# Table of calculated band gap and density: crystals that contain indium

We calculate the band gap and density of 6 crystals that contain indium with LDA, using CP2K, and collect the values in the table below. The mean atomic mass column derives from the formula of each crystal, not from the calculations.

<table>
<tr><th>crystal</th><th>structure</th><th>band gap (eV)</th><th>mean atomic mass (u)</th><th>density (g/cm³)</th></tr>
<tr><td>Al3InN4</td><td>Pmm2</td><td>2.19</td><td>31.5</td><td>4.6</td></tr>
<tr><td>YAlInN3</td><td>I4mm</td><td>0.89</td><td>45.5</td><td>6.4</td></tr>
<tr><td>Al2In</td><td>CdI2 type</td><td>0.00</td><td>56.3</td><td>4.9</td></tr>
<tr><td>Zr4AlInN2</td><td>P-6m2</td><td>0.00</td><td>66.8</td><td>6.9</td></tr>
<tr><td>Ga7InTe3Se5</td><td>P3m1</td><td>0.20</td><td>86.3</td><td>5.4</td></tr>
<tr><td>In4As3N</td><td>P-43m</td><td>0.00</td><td>87.3</td><td>6.0</td></tr>
</table>

Where the mean atomic mass is higher, the band gap is mostly smaller. Ga7InTe3Se5 departs from this tendency: its mean atomic mass is higher than that of Al2In (86.3 u against 56.3 u), yet its band gap is larger (0.20 eV against 0.00 eV).